## Table of energy above the bulk and band gap for sheets that contain tin

Listed below are 6 sheets that contain tin with their energy above the bulk and band gap, all calculated in VASP with rVV10.

```
crystal,form,energy above the bulk (J/m²),band gap (eV)
Ge3SnSe2S2,2 layers,0.598,1.1
GeSnS2,single layer,0.571,1.5
GeSnSe2,single layer,0.531,1.1
MgTiSnTe4,2 layers,0.465,0.0
VPtSnS6,single layer,0.420,0.2
HfSnTe2Se2,2 layers,0.366,0.0
```

Crystals that contain germanium, 3 in number, average 1.2 eV in band gap. The remaining ones average 0.1 eV. As a rule, the energy above the bulk is higher where the band gap is larger, with some exceptions. Compared with Ge3SnSe2S2, GeSnS2 has the larger band gap (1.5 eV against 1.1 eV) and still the lower energy above the bulk (0.571 J/m² against 0.598 J/m²).